For 10 point defects in crystals that contain selenium, we report the gap between filled and empty levels, maximum shift of a host atom and outward shift of the neighbours as obtained from calculations with GFN1-xTB, run in tblite.

```
crystal    crystal structure                                                                         defect  gap between filled and empty levels (eV)  max. shift of a host atom (Å)  mean outward shift of neighbours (Å)
W2Se3S                  P3m1                                             Se-on-S antisite, cell of 24 atoms                                     1.322                            0.0                                  0.02
W2SeS3                     –                        Se-on-S antisite (site 3 of 3), sheet, cell of 36 atoms                                     2.151                            0.0                                  0.00
PtSe2                      –                                     Se-on-Pt antisite, sheet, cell of 36 atoms                                     1.083                            0.0                                 -0.01
W4Se7S                  P3m1                               S-on-Se antisite (site 6 of 7), cell of 36 atoms                                     1.112                            0.0                                 -0.03
W4SeS7                  P3m1                                      S vacancy (site 5 of 7), cell of 47 atoms                                     0.292                            0.1                                 -0.06
W2Mo2SeS7                 Pm                                      S vacancy (site 3 of 7), cell of 23 atoms                                     0.508                            0.1                                 -0.09
WMoSe4                 P-6m2  Se-on-Mo antisite, −1.2% biaxial strain in the (0001) plane, cell of 24 atoms                                     0.021                            0.1                                 -0.09
W3MoSe8                P-6m2                                     Se vacancy (site 2 of 4), cell of 35 atoms                                     0.521                            0.2                                 -0.16
NbSeS                      –                                            Nb vacancy, sheet, cell of 35 atoms                                     0.000                            0.6                                 -0.17
TiSe2                      –                                            Ti vacancy, sheet, cell of 35 atoms                                     0.000                            0.5                                 -0.29
```

Looking at the outward shift of the neighbours and the maximum shift of a host atom side by side, one tends to fall as the other rises: a larger outward shift of the neighbours mostly comes with a smaller maximum shift of a host atom. An example that runs the other way is the Nb vacancy in NbSeS, whose outward shift of the neighbours of -0.17 Å is larger than the -0.29 Å of the Ti vacancy in TiSe2, while its maximum shift of a host atom, 0.6 Å, is larger than the 0.5 Å found for the Ti vacancy in TiSe2. The outward shift of the neighbours ranges from -0.29 Å for the Ti vacancy in TiSe2 up to 0.02 Å for the Se-on-S antisite in W2Se3S. Taken together, the 7 crystals in the table that contain tungsten reach a mean outward shift of the neighbours of -0.06 Å, while the others average -0.16 Å.